Calculations with WC, run in Quantum ESPRESSO 7.5, provide the band gaps of the 18 crystals of four elements in the table below. Before these calculations, the crystal structures were relaxed with r2SCAN. We take the mean atomic mass from the chemical formula. No calculation is needed for it.

| crystal | mean atomic mass (u) | band gap (eV) |
|---|---|---|
| KScZr2O6 (Amm2) | 36 | 3.391 |
| Ba2TaFeO6 (P4/mmm) | 61 | 0.000 |
| LaAl2BiO6 (I-42m) | 50 | 2.509 |
| CsLaNb2O7 (P4/mmm) | 52 | 1.591 |
| BaHfAl2O6 (P4/mmm) | 47 | 2.062 |
| HfTa2WC4 (R3m) | 97 | 0.000 |
| Ca3HfTiO7 (I4mm) | 38 | 1.744 |
| K2CaMgF6 (Fm-3m) | 26 | 6.729 |
| LaSc2AlO6 (R3) | 35 | 4.325 |
| Zr2HfTiO8 (C222) | 45 | 2.993 |
| GaInAg2O4 (P-3m1) | 58 | 0.327 |
| Y3Sc2In3N8 (Cm) | 51 | 1.107 |
| SrSn2PbO6 (P4/mmm) | 63 | 1.351 |
| ZrHf2AsC (R3m) | 107 | 0.000 |
| HfMoCN (P-6) | 75 | 0.000 |
| Ga3In4Sb4As3 (Cm) | 99 | 0.000 |
| Sr2HfNbO6 (P4/mmm) | 54 | 0.000 |
| Sr2TiNbO6 (P4/mmm) | 41 | 0.000 |

When we move to crystals whose band gap is larger, the mean atomic mass mostly becomes lower. SrSn2PbO6 runs against this tendency: its band gap is larger than that of Sr2TiNbO6 (1.351 eV against 0.000 eV), yet its mean atomic mass is higher (63 u against 41 u). On average, the band gap is 0.000 eV for the 3 crystals that contain carbon and 1.875 eV for the rest. Calculations of this kind do not show whether all of these crystals can be made, and some of them exist only on paper.